Maximum gap near the Fermi level and maximum atomic spin moment across point defects in crystals that contain oxygen

The table collects PBEsol+U results from SIESTA 5.4.2 for the maximum gap near the Fermi level and maximum atomic spin moment of 10 point defects in crystals that contain oxygen. All crystal structures are relaxed beforehand with PBEsol.

| crystal | crystal structure | defect | max. gap near the Fermi level (eV) | max. spin moment of an atom (μB) |
|---|---|---|---|---|
| Sr2TiO4 | Immm | Sr vacancy, −0.75% biaxial strain in the (100) plane, cell of 34 atoms | 2.57 | 0.225 |
| Ta3VO10 | Pm | 2.5% F | 0.75 | 0.543 |
| ZrTi3O8 | Cm | Ti vacancy (site 3 of 3), cell of 35 atoms | 1.87 | 0.665 |
| ZrHfTiGeO8 | Pm | 12.5% N | 0.84 | 0.780 |
| Mg4TiSiO8 | P3m1 | 4.17% F | 4.20 | 0.798 |
| TiSiO4 | P321 | 4.17% N | 2.92 | 0.810 |
| Na3VO4 | I-42m | H interstitial, +2.4% biaxial strain in the (001) plane, cell of 33 atoms | 2.28 | 0.897 |
| K2NiO2 | I4/mmm | K vacancy, −1% biaxial strain in the (001) plane, cell of 24 atoms | 1.70 | 1.484 |
| Li4Co3OF8 | Cm | F vacancy (site 6 of 8), cell of 47 atoms | 0.94 | 2.719 |
| LaYCuAuO4 | P-6m2 | Mn-doped, cell of 48 atoms | 1.00 | 4.075 |

- Mn-doped LaYCuAuO4 has the largest maximum atomic spin moment in the table (4.075 μB), and the Sr vacancy in Sr2TiO4 has the smallest maximum atomic spin moment (0.225 μB).
- Across the table, the maximum gap near the Fermi level does not follow the maximum atomic spin moment in any clear way.
- The mean maximum atomic spin moment is 0.656 μB among the 5 crystals that contain titanium and 1.944 μB among the others.